**Calculated substitution energy, distance to the site's neighbours and change in volume per atom across phosphorus-doped crystals**

Listed below are 8 phosphorus-doped crystals, each with its substitution energy, distance to the site's neighbours and change in volume per atom as calculated with r2SCAN+SOC in the unnamed code.

```
crystal    crystal structure                     defect  substitution energy (eV)  mean distance to neighbours (Å)  change in volume (%)
BaCu6As2              P4/mmm  P-doped, cell of 36 atoms                      −0.2                            2.343                  −0.7
BiVO4                 I4_1/a  P-doped, cell of 24 atoms                       0.1                            2.536                   3.4
YC2                   I4/mmm  P-doped, cell of 24 atoms                       0.7                            1.699                   3.1
Cu2S                    Cmcm  P-doped, cell of 24 atoms                       0.7                            2.219                  −0.1
Mo3Te4                   R-3  P-doped, cell of 28 atoms                       1.0                            2.431                  −1.2
PaSO            half-Heusler  P-doped, cell of 24 atoms                       1.4                            2.643                   0.5
Zr2TaSiC4               P3m1  P-doped, cell of 32 atoms                       1.5                            1.950                  −0.1
YB4                   P4/mbm  P-doped, cell of 40 atoms                       3.6                            1.893                   2.5
```

With 3.4 %, P-doped BiVO4 has the largest change in volume per atom in the table, and P-doped Mo3Te4 has the smallest, at −1.2 %. Here the change in volume per atom and the distance to the site's neighbours appear to vary independently of each other. The energies listed are for neutral defects, with atoms exchanged with the pure elements.